**Mean nearest-neighbour distance and density of states near the Fermi level, films with (100) faces that contain gallium**

Mean nearest-neighbour distance and density of states near the Fermi level of 14 films with (100) faces that contain gallium, from PBEsol calculations in GPAW.

| crystal | crystal structure | film | mean nearest-neighbour distance (Å) | DOS within 0.2 eV of the Fermi level (states/eV per atom) |
|---|---|---|---|---|
| Ga3SbS4(100) | I4/mmm | 13.5 Å | 2.58 | 0.4 |
| AlGa(100) | Cmmm | 10.1 Å | 2.86 | 0.4 |
| Ga4In(100) | P4/nbm | 5.7 Å | 2.67 | 0.4 |
| Al5Ga(100) | C2/m | 18.1 Å | 2.80 | 0.4 |
| Ti2Ga3Si3(100) | – | 8 Å, Si at the surface | 2.61 | 0.5 |
| TaAlGa2(100) | – | 8 Å, Al at the surface | 2.67 | 0.5 |
| Ga13W6Si2(100) | – | 14 Å, Si at the surface | 2.60 | 0.5 |
| V2AlGa4(100) | – | 9 Å, Al at the surface | 2.58 | 0.6 |
| ZrGa3(100) | I4/mmm | 5.8 Å | 2.73 | 0.7 |
| GaCoAgSb(100) | Pmn2_1 | 9.4 Å | 2.48 | 0.7 |
| TiGa3(100) | I4/mmm | 7.5 Å | 2.67 | 0.7 |
| Ti2Al3Ga3(100) | – | 8 Å, Al at the surface | 2.67 | 0.7 |
| GaMoAs(100) | I4mm | 6.6 Å | 2.61 | 0.8 |
| Zr3Ga2(100) | P4/mbm | 7.3 Å | 2.71 | 1.4 |

Mean nearest-neighbour distance and density of states near the Fermi level show no clear relation in this table. Mean nearest-neighbour distance is largest for AlGa(100) (2.86 Å) and smallest for GaCoAgSb(100) (2.48 Å).